Listed below are the calculated density and mean nearest-neighbour distance of 10 crystals that contain selenium. The calculations were done with rVV10 in the unnamed plane-wave code. The column with the mean atomic mass contains no calculated values. These follow from the formula of each crystal.

| crystal | structure | mean atomic mass (u) | density (g/cm³) | mean nearest-neighbour distance (Å) |
|---|---|---|---|---|
| TiSnSe4 | Pmn2_1 | 80 | 5.295 | 2.63 |
| NbReTeSe3 | P3m1 | 107 | 7.606 | 2.63 |
| TiMo3Se8 | P-6m2 | 81 | 6.180 | 2.57 |
| TiPtSe2S2 | P2/m | 78 | 6.028 | 2.50 |
| Ti4Te3Se3S2 | P3m1 | 73 | 4.990 | 2.61 |
| MgAsSe3 | R-3 | 67 | 4.369 | 2.46 |
| PtGeSe2S2 | P2/m | 82 | 6.337 | 2.48 |
| W2Mo2Te7Se | Pm | 128 | 8.073 | 2.76 |
| Ta2Re2Te7Se | P3m1 | 142 | 8.797 | 2.76 |
| Ga2TeSe2 | R3m | 85 | 5.694 | 2.69 |

Looking down the table, one sees that the mean nearest-neighbour distance mostly follows the mean atomic mass: crystals with a higher mean atomic mass usually have a larger mean nearest-neighbour distance. PtGeSe2S2 is an exception to this trend: its mean atomic mass is higher than that of Ti4Te3Se3S2 (82 u against 73 u), yet its mean nearest-neighbour distance is smaller (2.48 Å against 2.61 Å).